The table lists the maximum shift of a host atom, defect formation energy and gap between filled and empty levels of 9 point defects in crystals that contain aluminium, calculated with PBE in the unnamed code.

```
crystal       crystal structure                                             defect  max. shift of a host atom (Å)  defect formation energy (eV)  gap between filled and empty levels (eV)
GaAlN2                       Cm  Al-on-Ga antisite (site 1 of 3), cell of 48 atoms                            0.1                        -1.856                                       2.8
GaAlP2                      R3m                Ga-on-Al antisite, cell of 28 atoms                            0.0                         0.134                                       0.7
Al2In2As3P                 Fmm2                 P-on-Al antisite, cell of 40 atoms                            0.1                         2.558                                       0.5
Al2SbAs                     R3m                As-on-Sb antisite, cell of 28 atoms                            0.1                        -0.712                                       0.5
Al2S3                      P6_1         Al vacancy (5-fold site), cell of 29 atoms                            0.9                         5.299                                       0.4
Sc3AlN4                  I4/mmm                Sc-on-Al antisite, cell of 32 atoms                            0.1                        -2.178                                       0.2
Sc3Al2GaN6                   R3                       Sc vacancy, cell of 23 atoms                            0.2                         9.627                                       0.1
AlIn3P3N                   Amm2         In vacancy (next to 1 N), cell of 31 atoms                            0.8                         3.930                                       0.0
Al4Ga4Sb5As3                 Cm         Ga vacancy (site 2 of 4), cell of 31 atoms                            0.5                         2.364                                       0.0
```

Values of the defect formation energy range from -2.178 eV for the Sc-on-Al antisite in Sc3AlN4 to 9.627 eV for the Sc vacancy in Sc3Al2GaN6. Crystals with a higher defect formation energy tend to have a larger maximum shift of a host atom as well, though not without exceptions. The tendency does not hold for the Ga-on-Al antisite in GaAlP2 compared with the Sc-on-Al antisite in Sc3AlN4. With defect formation energy values of 0.134 eV and -2.178 eV, their maximum shifts of a host atom are 0.0 Å and 0.1 Å, so the maximum shift of a host atom of the Ga-on-Al antisite in GaAlP2 is smaller. For the Sc vacancy in Sc3Al2GaN6, a higher defect formation energy is obtained than for the In vacancy in AlIn3P3N (9.627 eV against 3.930 eV). Even so, the maximum shift of a host atom of the Sc vacancy in Sc3Al2GaN6 (0.2 Å) is smaller than that of the In vacancy in AlIn3P3N (0.8 Å), so this pair runs counter to the tendency as well.